Status of the surface energy and mean nearest-neighbour distance calculations for films that contain strontium

I have now computed surface energy and mean nearest-neighbour distance for 8 films that contain strontium with SevenNet-0, running SevenNet, and the results are collected in the following table.

| crystal | crystal structure | film | surface energy (J/m²) | mean nearest-neighbour distance (Å) |
|---|---|---|---|---|
| Sr3SiO(001) | Pnma | 14.1 Å | 0.25 | 2.66 |
| Sr4Sb2O(100) | I4/mmm | 7.5 Å | 0.48 | 2.84 |
| SrPd2As2(100) | I4/mmm | 6.5 Å | 0.51 | 2.64 |
| SrF2(110) | fluorite | 8.2 Å | 0.61 | 2.45 |
| SrZnO2(010) | Pnma | 6.6 Å | 0.77 | 2.07 |
| SrCo2P2(101) | I4/mmm | 7.1 Å | 0.81 | 2.35 |
| SrFe2As2(101) | I4/mmm | 7.4 Å | 0.92 | 2.47 |
| Sr2CuO3(100) | Immm | 5.3 Å | 1.40 | 2.10 |

I find the highest surface energy for Sr2CuO3(100), at 1.40 J/m², and the lowest surface energy for Sr3SiO(001), at 0.25 J/m². Broadly, a crystal with a higher surface energy has a smaller mean nearest-neighbour distance in these results. The trend fails for SrFe2As2(101) and SrZnO2(010). SrFe2As2(101) leads in surface energy, 0.92 J/m² to 0.77 J/m², and yet its mean nearest-neighbour distance of 2.47 Å is larger than the 2.07 Å of SrZnO2(010).